Table of formation energy and volume per atom for crystals of space group Pm

The table lists 17 crystals of space group Pm. For each, it gives the formation energy and volume per atom. All values were calculated with PBE+D3(BJ) in VASP.

```
crystal        formation energy (eV/atom)  volume per atom (Å³)
SnTeS                               -0.27                  26.4
BiSb6AsSe12                         -0.27                  26.0
GeSn3Se7S                           -0.32                  24.4
W3MoTe7Se                           -0.15                  24.0
VWMo2Te8                            -0.23                  23.9
Mo2Te3Se                            -0.32                  23.2
Re4Te5Se3                           -0.04                  22.4
NbW3Te4Se2S2                        -0.45                  21.7
Ti2WMoTe3Se4S                       -0.64                  21.6
WTeS                                -0.37                  21.3
Nb2Re2TeSe7                         -0.50                  20.7
Nb2W2Te2SeS5                        -0.79                  20.2
TaNbW2Se4S4                         -0.87                  19.2
Hf2Ti2Br3N4Cl                       -1.70                  19.2
Ta2Mo2Se3S5                         -0.94                  19.0
ZnSn5O6                             -1.30                  17.5
CuSn5O6                             -1.18                  17.2
```

The top value of the volume per atom belongs to SnTeS: 26.4 Å³. The bottom value belongs to CuSn5O6: 17.2 Å³. Compare the formation energy with the volume per atom. Crystals with a higher formation energy mostly have a larger volume per atom too. This is a tendency, not a rule. Re4Te5Se3 and GeSn3Se7S break this trend. Re4Te5Se3 has the higher formation energy of the two, -0.04 eV/atom against -0.32 eV/atom. Yet its volume per atom is smaller: 22.4 Å³ against 24.4 Å³.